For 8 crystals that contain indium, we calculate the formation energy, elastic constant C33, Debye temperature and elastic constant C12 with PBEsol, running the calculations in VASP, and collect the results in the table below.

| crystal | structure | formation energy (eV/atom) | C33 (GPa) | elastic Debye temperature (K) | C12 (GPa) |
|---|---|---|---|---|---|
| InF3 | R-3c | -2.5043 | 65 | 274 | -8.3 |
| In3IBr2 | P-6m2 | -0.6201 | 36 | 99 | 15.5 |
| In4As3P | R3m | -0.1888 | 108 | 249 | 39.8 |
| LuAlIn2 | P4/mmm | -0.3616 | 114 | 251 | 43.9 |
| In2CdSiAs4 | I-42m | -0.1409 | 82 | 261 | 46.8 |
| Al2InAs2N | I-4m2 | -0.3532 | 93 | 337 | 71.8 |
| YSc2InN4 | I4/mmm | -1.3989 | 340 | 651 | 100.2 |
| Al3GaIn2N6 | P3m1 | -0.7778 | 336 | 576 | 113.2 |

Crystals with a higher Debye temperature mostly have a higher elastic constant C12 as well. The trend does not hold for InF3 and In4As3P. The Debye temperature of InF3 (274 K) exceeds that of In4As3P (249 K), while the elastic constant C12 of InF3 (-8.3 GPa) is lower than the 39.8 GPa of In4As3P. On average, the Debye temperature comes to 521 K for the 3 crystals that contain nitrogen and to 227 K for the rest. No crystal here has a Debye temperature above that of YSc2InN4, 651 K, and none falls below that of In3IBr2, 99 K.